## Volume per atom and density of crystals of four elements

This table contains 10 crystals of four elements. Their volume per atom and density were not taken from experiment but calculated with PBE in VASP. The mean atomic mass is not a calculated result but follows directly from the chemical formula.

```
crystal	structure	volume per atom (Å³)	density (g/cm³)	mean atomic mass (u)
Hf2InFe4As	R-3m	14.16	11.288	96.3
ZrNbRu2Si2	Pm	15.44	7.929	73.7
Hg4Sn2TeS5	P3m1	23.69	7.755	110.6
TiFeCoNi	P4mm	12.28	7.480	55.3
ZnCdCo4O8	F-43m	10.25	6.269	38.7
Ti2NiPdSi2	P2_1/m	14.07	6.234	52.8
ZrTi2V2N5	Cm	9.86	6.043	35.9
LaYAl2O6	I-42m	10.74	5.838	37.8
MgTi2CoO6	R3	10.46	4.365	27.5
LiNiBrO6	P312	10.73	4.152	26.8
```

The mean atomic mass and the volume per atom largely increase together: the larger the volume per atom, the higher the mean atomic mass in most cases. An exception to this tendency is LiNiBrO6: its volume per atom is larger than that of ZnCdCo4O8 (10.73 Å³ against 10.25 Å³), yet its mean atomic mass is lower (26.8 u against 38.7 u). Although the volume per atom is almost equal for Hf2InFe4As and Ti2NiPdSi2, at 14.16 Å³ and 14.07 Å³, the mean atomic mass differs markedly: 96.3 u for Hf2InFe4As against 52.8 u for Ti2NiPdSi2. Of all entries, Hg4Sn2TeS5 has the largest volume per atom, at 23.69 Å³, and ZrTi2V2N5 the smallest, at 9.86 Å³. Of the crystals listed, 4 contain oxygen. Their mean volume per atom is 10.54 Å³, against 14.92 Å³ for the remaining entries. PBE usually gives volumes slightly larger than measured, and so densities slightly too low.